**Calculated outward shift of the neighbours, defect formation energy and maximum shift of a host atom for point defects in crystals that contain sulfur**

For 15 point defects in crystals that contain sulfur, outward shift of the neighbours, defect formation energy and maximum shift of a host atom were calculated with PET-OMat-S using UPET. The results are given below.

```
crystal      crystal structure                                                                               defect  mean outward shift of neighbours (Å)  defect formation energy (eV)  max. shift of a host atom (Å)
MgTiS3                      Cm                                  S vacancy (next to 3 Mg and 1 Ti), cell of 29 atoms                                  0.37                         1.435                           0.56
TaPbS2                P6_3/mmc                                                   Pb-on-S antisite, cell of 32 atoms                                  0.13                         3.509                           1.18
MgZnCdS3                  P3m1                                                         Zn vacancy, cell of 23 atoms                                  0.11                         4.045                           0.17
PbS                  rock salt                                                          S vacancy, cell of 53 atoms                                  0.11                         2.216                           0.11
Zn3TeSeS                  P3m1                                  Zn vacancy (next to 3 S and 1 Se), cell of 35 atoms                                  0.09                         2.893                           0.19
FeRuS4                    P2/m                Fe vacancy, +1.5% biaxial strain in the (010) plane, cell of 23 atoms                                  0.05                         2.105                           0.09
Na2PS3                    C2/m                                           Na vacancy (site 2 of 2), cell of 35 atoms                                  0.03                         2.429                           0.32
Zn3Cd2Se2S3                R3m                                           Zn vacancy (site 3 of 3), cell of 29 atoms                                 -0.07                         3.224                           0.16
CdHgSeS                    R3m                                                   S-on-Se antisite, cell of 28 atoms                                 -0.09                         0.062                           0.10
MgAg2SiS4                  I-4                                                         Mg vacancy, cell of 31 atoms                                 -0.09                         4.189                           0.16
SnSeS                        –                           Sn vacancy (next to 2 S and 4 Se), sheet, cell of 26 atoms                                 -0.10                         3.470                           1.10
Y2CS                      R-3m                                                    C-on-S antisite, cell of 28 atoms                                 -0.15                         5.904                           0.15
Zn2SeS                    P3m1                                           Zn vacancy (site 1 of 6), cell of 35 atoms                                 -0.15                         2.867                           0.17
ZnS                     P6_3mc  S vacancy (site 2 of 2), +1.6% biaxial strain in the (0001) plane, cell of 31 atoms                                 -0.15                         1.978                           0.69
Cd8TeSe3S4                  Pm                                           Se vacancy (site 1 of 3), cell of 31 atoms                                 -0.27                         2.752                           0.90
```

Sorting the entries by defect formation energy does not produce any recognizable order in maximum shift of a host atom. Maximum shift of a host atom ranges from 0.09 Å for the Fe vacancy in FeRuS4 to 1.18 Å for the Pb-on-S antisite in TaPbS2. Conditions: neutral defects. Reference for exchanged atoms: the pure elements.